# A table of lattice parameter a and band gap for crystals of space group P31m

What follows is a table of 13 crystals of space group P31m together with their lattice parameter a and band gap. The values are not measured but calculated, using r2SCAN+D3(BJ)-ATM as implemented in the unnamed plane-wave code. The column of mean atomic masses is derived from the formulae and does not depend on the calculations.

```
crystal        a (Å)  mean atomic mass (u)  band gap (eV)
Al5InN6        5.488                 27.81            3.7
Sc3Al3Ga5BN12  5.506                 30.97            2.8
Zr2TiZn3N6     5.556                 42.54            2.0
Mg2Zn3CdO6     5.727                 37.76            1.8
Sc3Al3In5BN12  5.776                 40.37            1.4
In5BN6         5.848                 55.75            0.4
AlIn5N6        5.995                 57.09            0.6
ScIn5N6        6.118                 58.59            1.0
Ge2SnSe3S3     6.213                 66.34            0.6
B6Sb5P         6.229                 58.72            0.9
GeSn2Se3S3     6.353                 71.46            0.9
Al5GaP6        6.668                 32.54            2.0
Mg3ZnCd2Se3S3  7.123                 58.02            2.2
```

- Of the crystals listed, Mg3ZnCd2Se3S3 has the largest lattice parameter a, 7.123 Å, and Al5InN6 the smallest, at 5.488 Å.
- The mean atomic mass and the lattice parameter a tend to go together: where the mean atomic mass is higher, the lattice parameter a is mostly larger as well.
- Compare AlIn5N6 and Al5GaP6. Although the mean atomic mass of AlIn5N6 is higher (57.09 u against 32.54 u), its lattice parameter a (5.995 Å) is smaller than the 6.668 Å of Al5GaP6.
- Grouping the crystals shows a mean lattice parameter a of 6.563 Å for the 3 that contain sulfur, set against 5.891 Å for all the others.